The table below lists the density and elastic constant C12 of 13 crystals of space group P4/mmm, calculated with MACE-MPA-0 in MACE.

| crystal | density (g/cm³) | C12 (GPa) |
|---|---|---|
| Na4OsSN2 | 4.14 | 58 |
| Mg2AgPt | 8.48 | 59 |
| KYCo2O6 | 5.14 | 79 |
| SrCu3O4 | 5.13 | 107 |
| Ba2TaRuO6 | 7.73 | 108 |
| TaAlC2 | 8.96 | 130 |
| SrZrAl2O6 | 5.29 | 131 |
| Al3FeCo4 | 6.63 | 133 |
| ZnNi3Ru2 | 9.99 | 137 |
| PdGeO2 | 7.07 | 172 |
| Al5NiW2 | 8.17 | 194 |
| NbCo2Rh | 9.90 | 208 |
| PtIrW6 | 19.81 | 257 |

The highest elastic constant C12 in the table is found for PtIrW6 (257 GPa), and the lowest elastic constant C12 for Na4OsSN2 (58 GPa). A higher elastic constant C12 mostly goes together with a higher density in this table. A counterexample is given by SrZrAl2O6 and Mg2AgPt. Although SrZrAl2O6 has the higher elastic constant C12 (131 GPa against 59 GPa), a lower density is obtained for it (5.29 g/cm³ against 8.48 g/cm³).